For 8 crystals that contain nitrogen, the table reports mean nearest-neighbour distance, minimum optical phonon frequency, density and maximum zone-centre phonon frequency without LO shift as obtained from calculations with PET-OMat-S. These calculations were carried out in UPET.

| crystal | mean nearest-neighbour distance (Å) | min. optical phonon at Γ (cm⁻¹) | density (g/cm³) | max. phonon at Γ, no LO shift (cm⁻¹) |
|---|---|---|---|---|
| HfTiVN3 (P3m1) | 2.1420 | 121.10 | 8.73 | 551.41 |
| HfNbMoN3 (Imm2) | 2.1644 | -137.95 | 10.19 | 619.73 |
| V3CdN (Pm-3m) | 2.1768 | 128.28 | 7.13 | 630.92 |
| Ta2Cr3CN4 (Amm2) | 2.0957 | 103.62 | 10.42 | 724.56 |
| Ga3In4AsN6 (R3m) | 2.1007 | 18.43 | 6.18 | 649.31 |
| V5W2N7 (P-6m2) | 2.0978 | 68.66 | 9.33 | 638.25 |
| Ta2NbN3 (P-3m1) | 2.2351 | 68.68 | 12.52 | 538.45 |
| HfSn2N4 (Pm) | 2.0536 | 57.68 | 6.73 | 794.92 |

Across the table, the minimum optical phonon frequency is highest for V3CdN and lowest for HfNbMoN3. The two values are 128.28 cm⁻¹ and -137.95 cm⁻¹. The minimum optical phonon frequency varies without a clear dependence on the maximum zone-centre phonon frequency without LO shift. The mean minimum optical phonon frequency is 106.01 cm⁻¹ over the 3 crystals that contain vanadium. Over all other crystals it is 22.09 cm⁻¹. A structure with an imaginary phonon frequency is not stable in its present form. In the table, such frequencies appear as negative values.